Calculated maximum atomic spin moment, mean nearest-neighbour distance and work function across films with (110) faces that contain nickel

For 13 films with (110) faces that contain nickel, the table gives the maximum atomic spin moment, mean nearest-neighbour distance and work function that GPAW 26.7.0 yields at the PBEsol level.

| crystal | crystal structure | film | max. spin moment of an atom (μB) | mean nearest-neighbour distance (Å) | work function (eV) |
|---|---|---|---|---|---|
| Mg3Ni2O5(110) | – | 7 Å, Ni at the surface | 1.5 | 2.02 | 5.594 |
| Fe2NiPt(110) | Pmmm | 6.4 Å | 2.8 | 2.49 | 5.118 |
| MnInNi2(110) | Heusler | 8.4 Å | 3.6 | 2.49 | 4.585 |
| NiCu(110) | P4/mmm | 7.0 Å | 0.7 | 2.43 | 4.952 |
| VNiSi(110) | half-Heusler | 3.8 Å | 0.9 | 2.25 | 4.546 |
| FeNi2Pt(110) | Pmmm | 8.4 Å | 3.0 | 2.48 | 5.244 |
| Co2NiGe(110) | Heusler | 7.9 Å | 1.1 | 2.40 | 4.938 |
| Fe2CoNi(110) | P4/mmm | 8.1 Å | 2.9 | 2.38 | 4.890 |
| MnFeNiPd(110) | Pmm2 | 4.3 Å | 3.7 | 2.41 | 4.682 |
| FeNi(110) | P4/mmm | 3.5 Å | 2.8 | 2.40 | 4.740 |
| CoNiSiGe(110) | Pmm2 | 6.7 Å | 0.2 | 2.32 | 4.802 |
| Fe5Ni2(110) | – | 14 Å, Ni at the surface | 2.5 | 2.39 | 4.865 |
| Fe3Co2Ni(110) | P4/mmm | 4.0 Å | 2.9 | 2.35 | 4.895 |

The work function reaches its maximum for Mg3Ni2O5(110) (5.594 eV) and its minimum for VNiSi(110) (4.546 eV). Sorting by the work function leaves the maximum atomic spin moment without any clear pattern. A work function of 4.585 eV for MnInNi2(110) and 4.546 eV for VNiSi(110) puts the two close together, but the maximum atomic spin moment sets them apart: 3.6 μB against 0.9 μB.